Calculated elastic constant C33, electron–phonon coupling constant and elastic constant C11 of crystals of three elements

The values in the table below are the elastic constant C33, electron–phonon coupling constant and elastic constant C11 of 12 crystals of three elements, calculated with PBEsol using the unnamed plane-wave code.

```
crystal   structure  C33 (GPa)  electron–phonon coupling λ  C11 (GPa)
TiTaN2        P-6m2     657.38                        0.41      616.3
TiCo6Mo       P-6m2     527.25                        0.22      464.9
Ta3MoC2        P3m1     511.78                        0.27      496.5
Cu2RhIr        P3m1     376.04                        0.31      432.8
TiTa2N       P4/nmm     332.70                        0.51      321.6
Nb2AlN         R-3m     325.98                        0.78      229.6
Al2PtRu      P4/mmm     311.70                        0.08      368.2
AlCuPt         P3m1     311.14                        0.37      239.6
NiAgIr2      P4/mmm     305.55                        0.53      380.9
InAuPd2       P-3m1     279.28                        0.26      153.9
Ni3CuSn2     P6/mmm     276.92                        0.13      189.5
TiTaGe2        R-3m     171.45                        0.72      210.8
```

Of all the crystals in the table, Nb2AlN has the largest electron–phonon coupling constant, at 0.78, while Al2PtRu has the smallest, at 0.08. Sorting the table by electron–phonon coupling constant does not bring the elastic constant C33 into any recognisable order. The 3 crystals that contain nitrogen have a mean electron–phonon coupling constant of 0.57, while the others average 0.32.